## A table of crystals of space group P3m1 that contain cadmium with volume per atom and band gap

Here are 7 crystals of space group P3m1 that contain cadmium. We calculated their volume per atom and band gap with PBEsol, using VASP 6.6.1.

| crystal | volume per atom (Å³) | band gap (eV) |
|---|---|---|
| MgCd5S6 | 24.4 | 1.28 |
| MgCd5Te6 | 34.1 | 0.85 |
| MgCd5Se6 | 27.9 | 0.73 |
| MgCdHgS3 | 24.2 | 0.69 |
| Li6Tl5Cd | 20.2 | 0.00 |
| CdSiN2 | 12.1 | 0.00 |
| Zn2CdSnO4 | 14.3 | 0.00 |

Now compare the band gap with the volume per atom. A larger band gap mostly comes with a larger volume per atom. But look at MgCd5S6 and MgCd5Te6. MgCd5S6 has the larger band gap, 1.28 eV against 0.85 eV. Yet its volume per atom is smaller: 24.4 Å³ against 34.1 Å³.

Follow one element down its group: MgCd5S6 1.28 eV, MgCd5Se6 0.73 eV, MgCd5Te6 0.85 eV. The band gap neither rises nor falls the whole way. Now group them. Crystals that contain magnesium: 4 of them, mean band gap 0.89 eV. All the others: mean band gap 0.00 eV. With PBEsol, the band gaps usually come out too small compared to measurement.